Below are 10 point defects in crystals that contain tantalum with their maximum shift of a host atom, defect formation energy and outward shift of the neighbours, all computed at the MACE-MPA-0 level using MACE 0.3.16.

```
crystal    crystal structure                                                            defect  max. shift of a host atom (Å)  defect formation energy (eV)  mean outward shift of neighbours (Å)
TaV2             cubic Laves                                      Ta vacancy, cell of 23 atoms                          0.070                         4.484                                 0.027
ZrTa3C4               P2_1/m               C vacancy (next to 5 Ta and 1 Zr), cell of 31 atoms                          0.071                         0.681                                 0.052
TaNbN                   P31m                                      Nb vacancy, cell of 26 atoms                          0.116                         2.511                                -0.002
TaWSi4                  Cmmm  Ta-on-Si antisite (next to 5 Si, 2 Ta and 3 W), cell of 36 atoms                          0.058                         1.867                                 0.043
LiTa2AgO6                 R3                        Ta vacancy (site 1 of 2), cell of 39 atoms                          0.885                        12.988                                 0.179
TaNb3C4                P-6m2                        Nb vacancy (site 1 of 2), cell of 31 atoms                          0.140                         4.670                                 0.080
LaYTa2O8                  P2                  Y-on-Ta antisite (site 1 of 2), cell of 24 atoms                          0.339                         3.462                                 0.205
TaNbRu6               P4/mmm                               Nb-on-Ta antisite, cell of 32 atoms                          0.005                         0.316                                 0.002
ScTaInC                P-6m2                                      Ta vacancy, cell of 31 atoms                          0.112                         3.612                                 0.101
HfTaC2                  R-3m                                      Hf vacancy, cell of 27 atoms                          0.077                         5.859                                 0.077
```

In this set, the outward shift of the neighbours is largest for the Y-on-Ta antisite in LaYTa2O8 (0.205 Å) and smallest for the Nb vacancy in TaNbN (-0.002 Å). On the whole, entries whose outward shift of the neighbours is larger also show a larger maximum shift of a host atom. Despite an outward shift of the neighbours of 0.052 Å, larger than the -0.002 Å of the Nb vacancy in TaNbN, the C vacancy in ZrTa3C4 has a maximum shift of a host atom of 0.071 Å, which is smaller than the 0.116 Å of the Nb vacancy in TaNbN. Energies of the defects, all neutral, refer to exchange of atoms with the pure elements.